## Data set: crystals that contain platinum and their formation energy and mean nearest-neighbour distance

This exercise uses calculated data for 10 crystals that contain platinum. The table gives formation energy and mean nearest-neighbour distance, obtained with optB86b-vdW in VASP. The calculations do not produce the mean atomic mass. That value is fixed by the composition of each crystal.

```
crystal   structure  formation energy (eV/atom)  mean nearest-neighbour distance (Å)  mean atomic mass (u)
SrGa2Pt3     P6/mmm                     −0.8651                                 2.69                   135
NbPt2        I4/mmm                     −0.6919                                 2.75                   161
PtSn2      fluorite                     −0.4690                                 2.82                   144
PtSeS          P3m1                     −0.4162                                 2.47                   102
MnFePt6      P4/mmm                     −0.2496                                 2.74                   160
Pt2W         I4/mmm                     −0.2135                                 2.74                   191
MnCo5Pt2     I4/mmm                     −0.0489                                 2.57                    92
FeCo2Pt        P2/m                     −0.0331                                 2.57                    92
Cu2AgPt        P4mm                     −0.0174                                 2.57                   108
NiPdPtRu       Pmmm                      0.1331                                 2.68                   115
```

The largest mean nearest-neighbour distance in the table belongs to PtSn2, at 2.82 Å. The smallest belongs to PtSeS, at 2.47 Å. The mean nearest-neighbour distance and the mean atomic mass go roughly hand in hand here. A larger mean nearest-neighbour distance generally comes with a higher mean atomic mass. An exception to the trend: PtSn2 has a larger mean nearest-neighbour distance than Pt2W (2.82 Å against 2.74 Å), but a lower mean atomic mass (144 u against 191 u).